What follows is a table of 13 crystals that contain selenium. The band gaps in it were calculated at the G0W0@PBE level with VASP 6.6.1. The crystal structures were relaxed beforehand with PBE+D3(BJ), not with the method used for these values. Unlike the other columns, the mean atomic mass is simply worked out from the formula.

| crystal | structure | band gap (eV) | mean atomic mass (u) |
|---|---|---|---|
| SeO2 | Pmc2_1 | 5.132 | 37.0 |
| Al2SeS | P2_1/m | 2.453 | 41.2 |
| Mo2SeS3 | P2_1/m | 1.036 | 61.2 |
| Ga2SeS | P3m1 | 2.075 | 62.6 |
| GaSe | C2/m | 1.340 | 74.3 |
| Mo2Se3S | P-6m2 | 0.763 | 76.8 |
| NbSe2Br2 | C2/m | 1.275 | 82.1 |
| GaInSe2 | P-3m1 | 1.165 | 85.6 |
| WMoSe4 | P-6m2 | 1.173 | 99.3 |
| WSe2 | R3m | 1.201 | 113.9 |
| Bi4Se3S3 | P2/m | 0.587 | 116.9 |
| W2TeSe3 | P3m1 | 1.013 | 122.0 |
| Bi2Se3 | R-3m | 0.411 | 131.0 |

As a rough rule, crystals with a larger band gap here tend to have a lower mean atomic mass, though not in every case. Compare NbSe2Br2 with Mo2SeS3. Although NbSe2Br2 has the larger band gap, 1.275 eV against 1.036 eV, its mean atomic mass of 82.1 u is higher than that of Mo2SeS3, 61.2 u. Likewise, WSe2 does not follow the pattern when compared with Mo2Se3S. Its band gap is larger, at 1.201 eV against 0.763 eV, while its mean atomic mass, at 113.9 u, is higher than that of Mo2Se3S, which is 76.8 u.